We calculated the electron affinity, minimum direct gap and ionisation energy of 12 films that contain strontium. The method was PBEsol, and the program was Quantum ESPRESSO 7.5. The results are in the table. The crystal structures had been relaxed with PBE before these calculations.

```
crystal               crystal structure                     film  electron affinity (eV)  minimum direct gap (eV)  ionisation energy (eV)
SrF2(111)                      fluorite                    6.8 Å                     1.4                    6.363                   7.681
BaSrF4(11-20)                      R-3m                    4.3 Å                     1.1                    5.817                   6.925
SrPbCl4(11-20)                     R-3m                   10.0 Å                     2.8                    4.067                   6.863
SrZrO3(100)                        Pnma                   11.8 Å                     2.3                    3.576                   5.835
Sr2ZrHfO6(001)                   P2_1/c                    8.8 Å                     2.3                    3.546                   5.802
SrCaTeS(11-20)                      R3m                   11.0 Å                     2.7                    1.587                   4.242
SrSnSe2(11-20)                     R-3m                    8.8 Å                     2.6                    1.531                   4.143
BaSrO2(11-20)                      R-3m                    9.6 Å                     1.3                    1.514                   2.849
Sr2SO(11-20)                       R-3m                    5.9 Å                     2.4                    1.479                   3.883
BaSrH4(101)                      P4/mmm                   14.1 Å                     2.9                    1.301                   4.000
Sr3Cd3Ge3Te8Se4(100)                  –  13 Å, Se at the surface                     4.7                    0.689                   5.423
SrCdGeTe4(100)                        –  13 Å, Te at the surface                     4.9                    0.578                   5.431
```

A larger minimum direct gap generally went with a higher ionisation energy. This was a tendency, not a strict rule. Compare BaSrO2(11-20) with SrCdGeTe4(100). The minimum direct gap of BaSrO2(11-20) was 1.514 eV, that of SrCdGeTe4(100) was 0.578 eV. The ionisation energy came to 2.849 eV and 5.431 eV. So the ionisation energy of BaSrO2(11-20) was lower, against the tendency. The same happened with SrSnSe2(11-20) and Sr3Cd3Ge3Te8Se4(100). SrSnSe2(11-20) had a larger minimum direct gap (1.531 eV for SrSnSe2(11-20), 0.689 eV for Sr3Cd3Ge3Te8Se4(100)). But its ionisation energy was lower, at 4.143 eV compared with 5.423 eV. The 3 crystals that contain tellurium had a mean minimum direct gap of 0.951 eV. The others averaged 3.244 eV.